## Minimum direct gap, ionisation energy and electron affinity of films that contain nitrogen: calculated values

For 10 films that contain nitrogen, the minimum direct gap, ionisation energy and electron affinity were calculated with PBEsol+D3, using SIESTA. The results are collected in the following table. The calculations started from structures that had already been relaxed with PBEsol.

```
crystal            crystal structure                    film  minimum direct gap (eV)  ionisation energy (eV)  electron affinity (eV)
GaIn3N4(11-20)                   R3m                   8.6 Å                     0.52                     5.1                   4.566
B10Sb2P3N5(11-20)                  –  7 Å, Sb at the surface                     0.73                     4.4                   4.045
Si2GeN4(010)                  P2_1/m                   4.4 Å                     0.74                     5.9                   5.217
B10As2P3N5(11-20)                  –  7 Å, As at the surface                     0.80                     4.8                   4.612
ZnGeN2(100)                   Pna2_1                  13.6 Å                     1.18                     5.4                   4.260
AlB2N3(100)                    I-4m2                   6.8 Å                     1.40                     5.4                   4.007
GaN(110)                 zinc blende                   9.5 Å                     1.74                     5.7                   4.074
GaAlN2(11-20)                   P3m1                   7.9 Å                     2.20                     5.7                   3.503
Si3N4(0001)                   P6_3/m                   5.8 Å                     2.24                     6.1                   3.891
MgSiN2(100)                   Pna2_1                  13.2 Å                     2.41                     4.7                   2.369
```

In most cases, a crystal with a larger electron affinity than another had a smaller minimum direct gap. This did not hold for Si2GeN4(010) and GaIn3N4(11-20). The electron affinity of Si2GeN4(010) was larger (5.217 eV against 4.566 eV), while its minimum direct gap was larger (0.74 eV against 0.52 eV). With an electron affinity of 4.045 eV for B10Sb2P3N5(11-20) and 4.074 eV for GaN(110), the two were almost equal in this respect, yet their minimum direct gap differed clearly, at 0.73 eV against 1.74 eV. The values of the electron affinity spanned the range between MgSiN2(100), with 2.369 eV, and Si2GeN4(010), with 5.217 eV.